Ionisation energy and electron affinity for a set of films that contain aluminium

We calculated the ionisation energy and electron affinity of 7 films that contain aluminium with LDA. The calculations used GPAW 26.7.0. The table gives the results. Structural relaxation was done separately, with HSE06.

```
crystal	crystal structure	film	ionisation energy (eV)	electron affinity (eV)
SrAlGaSe4(101)	P4/nbm	12.0 Å	5.97	4.16
InAlN2(010)	Pna2_1	10.0 Å	5.85	4.53
ZnAlPS(11-20)	R3m	5.7 Å	5.80	4.66
CaAl2O4(010)	P2_1/m	9.4 Å	5.70	1.67
AlBPN(11-20)	P3m1	7.9 Å	5.38	3.62
AlGa2As2P(010)	Imm2	11.9 Å	5.35	4.45
AlSiP3(001)	Pnma	6.1 Å	5.34	4.22
```

For ionisation energy, SrAlGaSe4(101) stands at the top with 5.97 eV. AlSiP3(001) stands at the bottom with 5.34 eV. The electron affinity does not follow the ionisation energy in any clear way here. The 4 crystals that contain phosphorus have a mean ionisation energy of 5.47 eV. The others have a mean of 5.84 eV.